**Surface energy and electron affinity of films with (11-20) faces**

Calculations with PBEsol in GPAW 26.7.0 gave the surface energy and electron affinity of 7 films with (11-20) faces, which are listed in the table.

| crystal | crystal structure | film | surface energy (J/m²) | electron affinity (eV) |
|---|---|---|---|---|
| Si2Ge3C(11-20) | P3m1 | 9.3 Å | 0.900 | 4.537 |
| MgSnN2(11-20) | P3m1 | 3.4 Å | 1.254 | 4.318 |
| Sn2SbBr(11-20) | P-6m2 | 4.3 Å | 0.313 | 4.229 |
| Al3AsN2(11-20) | P3m1 | 8.2 Å | 0.625 | 4.120 |
| LiScS2(11-20) | P-6m2 | 13.0 Å | 0.449 | 3.777 |
| ZnTe(11-20) | wurtzite | 6.4 Å | 0.318 | 3.554 |
| HgCdTe2(11-20) | P3m1 | 4.6 Å | 0.178 | 3.427 |

The surface energy was highest for MgSnN2(11-20) and lowest for HgCdTe2(11-20), with values of 1.254 J/m² and 0.178 J/m². In most pairs of crystals, the one with the larger electron affinity also had the higher surface energy. Not every pair followed it. Sn2SbBr(11-20) had a larger electron affinity than LiScS2(11-20) (4.229 eV against 3.777 eV), but a surface energy of 0.313 J/m², which was lower than the 0.449 J/m² of LiScS2(11-20).